# Results for films that contain titanium: band gap and surface energy

The table lists the band gap and surface energy of 13 films that contain titanium, which I calculated with r2SCAN+rVV10 in the unnamed plane-wave code.

\begin{tabular}{lrrrr}
\hline
crystal & crystal structure & film & band gap (eV) & surface energy (J/m²) \\
\hline
TiO2(110) & rutile & 6.5 Å & 2.8 & 0.7 \\
KLaTiO4(100) & P4/nmm & 3.8 Å & 4.1 & 0.9 \\
ZrTiO4(100) & Pmma & 5.8 Å & 2.6 & 1.1 \\
TiGeO4(100) & Cmmm & 9.6 Å & 1.5 & 1.1 \\
ZrTi3O8(010) & Cmmm & 10.0 Å & 1.9 & 1.2 \\
HfTiO4(100) & C2/m & 15.4 Å & 2.6 & 1.3 \\
KLaTi2O6(100) & I-42m & 10.9 Å & 2.8 & 1.3 \\
TiSi(100) & Cmmm & 9.0 Å & 0.0 & 1.8 \\
Hf2TiC3(001) & I4/mmm & 13.5 Å & 0.0 & 2.0 \\
ZrTi5N6(100) & C2/m & 19.2 Å & 0.0 & 2.1 \\
Ti2CoNi2Si4(11-20) & P3m1 & 7.7 Å & 0.0 & 2.4 \\
Ti3Al2Mo(11-20) & P-3m1 & 8.9 Å & 0.0 & 2.5 \\
TiFe2Si(110) & Heusler & 9.9 Å & 0.0 & 3.3 \\
\hline
\end{tabular}

The highest surface energy I found is that of TiFe2Si(110) (3.3 J/m²). The lowest surface energy is that of TiO2(110) (0.7 J/m²). In general, where the surface energy is higher, the band gap tends to be smaller. One exception is KLaTi2O6(100): its surface energy is higher than that of TiGeO4(100) (1.3 J/m² against 1.1 J/m²), yet its band gap is larger (2.8 eV against 1.5 eV).